**Calculated change in volume per atom and distance to the site's neighbours of point defects in crystals that contain selenium**

We calculate the change in volume per atom and distance to the site's neighbours of 11 point defects in crystals that contain selenium with PET-OMat-S+D3(BJ), using UPET, and collect the results in the table below.

```
crystal	crystal structure	defect	change in volume (%)	mean distance to neighbours (Å)
In4TeSeS2	P3m1	P-doped, −1.5% biaxial strain in the (0001) plane, cell of 32 atoms	-1.327	2.507
Mo4SeS7	P3m1	In-doped, cell of 48 atoms	1.367	2.621
Se	P3_221	5.56% Te	1.358	2.622
Al2Se2BrCl	Pmm2	25% Sb, −1.2% biaxial strain in the (001) plane	3.139	2.679
MgSe	zinc blende	Ge-doped, cell of 54 atoms	0.815	2.711
GaInTeSe	R3m	Bi-doped, cell of 28 atoms	0.257	2.716
BiSbTeSe2	R3m	14.3% Ti	-1.457	2.717
W2Mo2SeS7	Cm	Sb-doped, cell of 24 atoms	1.938	2.762
Zr2Hf3Se10	P-3m1	Sb-doped, cell of 45 atoms	0.057	2.893
Mg4Te2SeS	Amm2	I-doped, cell of 32 atoms	3.275	2.989
Sn3SeS5	P3m1	I-doped, cell of 36 atoms	1.002	3.034
```

No consistent trend links the distance to the site's neighbours to the change in volume per atom among the crystals listed. The largest distance to the site's neighbours belongs to I-doped Sn3SeS5, with 3.034 Å. At the other end, the distance to the site's neighbours of P-doped In4TeSeS2 is smallest, with 2.507 Å.